## Calculated formation energy, minimum direct gap and mean nearest-neighbour distance of crystals that contain tin

For each of 14 crystals that contain tin, we calculated the formation energy, minimum direct gap and mean nearest-neighbour distance with PBEsol, using VASP, and the results are collected in the table below.

```
crystal,formation energy (eV/atom),minimum direct gap (eV),mean nearest-neighbour distance (Å)
ZrSnC2 (P-4m2),0.3667,0.6,2.1855
Si2Sn (Imm2),0.1142,0.6,2.4328
SrGaSnH (P3m1),-0.5105,0.6,2.1726
SrSnPCl (R3m),-1.2021,1.3,2.7942
SrSn2PbO6 (P-6m2),-1.6071,2.5,2.2336
Mg2GeSnO4 (Cm),-1.7905,2.2,2.0462
SnSiO4 (P6_3),-2.0891,3.1,1.6738
KYSn2O6 (P4/mmm),-2.1465,2.2,2.1690
KLaSn2O6 (I-42m),-2.2115,1.7,2.1660
ZrSiSn2O8 (Cmm2),-2.3748,2.0,1.9106
Mg2SiSnO6 (Cm),-2.3953,2.3,1.8358
Ti2SnPbO6 (P4mm),-2.4054,2.1,1.9681
Mg2SiSnO6 (R3),-2.4648,3.6,1.8783
La2ZnSnO6 (R-3),-2.6010,3.0,2.1199
```

At one end of the range is ZrSnC2, whose formation energy is highest in the table at 0.3667 eV/atom, and at the other end is La2ZnSnO6, whose formation energy is lowest, at -2.6010 eV/atom. A larger mean nearest-neighbour distance and a higher formation energy tend to go together in these crystals, even if not every crystal fits the pattern. La2ZnSnO6 and SnSiO4 are an example that does not fit. Although the mean nearest-neighbour distance of La2ZnSnO6 is larger (2.1199 Å, versus 1.6738 Å for SnSiO4), its formation energy is lower (-2.6010 eV/atom, versus -2.0891 eV/atom). SrSnPCl and ZrSnC2 likewise do not follow this pattern. With 2.7942 Å, SrSnPCl has a larger mean nearest-neighbour distance than ZrSnC2, which has 2.1855 Å, but the formation energy of SrSnPCl (-1.2021 eV/atom) is lower than that of ZrSnC2 (0.3667 eV/atom). In mean nearest-neighbour distance, SrGaSnH and KYSn2O6 hardly differ (2.1726 Å and 2.1690 Å). In formation energy, on the other hand, they are clearly different (-0.5105 eV/atom and -2.1465 eV/atom).